# Computed maximum shift of a host atom, defect formation energy and density of states near the Fermi level for a set of point defects in crystals that contain platinum

The maximum shift of a host atom, defect formation energy and density of states near the Fermi level given below for 11 point defects in crystals that contain platinum were obtained from PBEsol calculations performed with VASP 6.6.1.

| crystal | crystal structure | defect | max. shift of a host atom (Å) | defect formation energy (eV) | DOS within 0.4 eV of the Fermi level (states/eV per atom) |
|---|---|---|---|---|---|
| Pt5Ru3 | C2/m | Ru vacancy (next to 5 Pt and 7 Ru), cell of 23 atoms | 0.056 | 1.984 | 1.12 |
| Fe6NiPt | P4/mmm | Ni-on-Pt antisite, cell of 32 atoms | 0.072 | 0.432 | 1.02 |
| Pt7Sb | Fm-3m | Pt vacancy (next to 10 Pt and 2 Sb), cell of 31 atoms | 0.170 | 0.548 | 0.95 |
| Pt3Pb | Cu3Au type | O interstitial, cell of 33 atoms | 0.334 | 1.341 | 0.44 |
| Al5Co2Cu2Pt | P4mm | Al vacancy (site 1 of 5), cell of 39 atoms | 0.211 | 2.179 | 0.43 |
| LaInPt4 | I-4m2 | In vacancy, +1% biaxial strain in the (001) plane, cell of 23 atoms | 0.242 | 0.976 | 0.43 |
| PtGe2 | Pnnm | Pt-on-Ge antisite, cell of 24 atoms | 0.274 | 2.211 | 0.41 |
| Pt2Si | I4/mmm | Si-on-Pt antisite, cell of 24 atoms | 0.071 | 1.048 | 0.36 |
| Al3NiCuPt | P4mm | Al-on-Ni antisite, cell of 24 atoms | 0.261 | 2.156 | 0.27 |
| Pt2Si3 | P6_3/mmc | Pt interstitial, cell of 31 atoms | 0.835 | 0.857 | 0.26 |
| PdPtSi | Amm2 | Pd-on-Pt antisite (4-fold site), cell of 36 atoms | 0.044 | -0.027 | 0.21 |

The maximum shift of a host atom and the density of states near the Fermi level do not appear to be correlated in any obvious way for these crystals. Averaged over the 3 crystals that contain silicon, the density of states near the Fermi level is 0.28 states/eV per atom. For the other crystals the average is 0.63 states/eV per atom.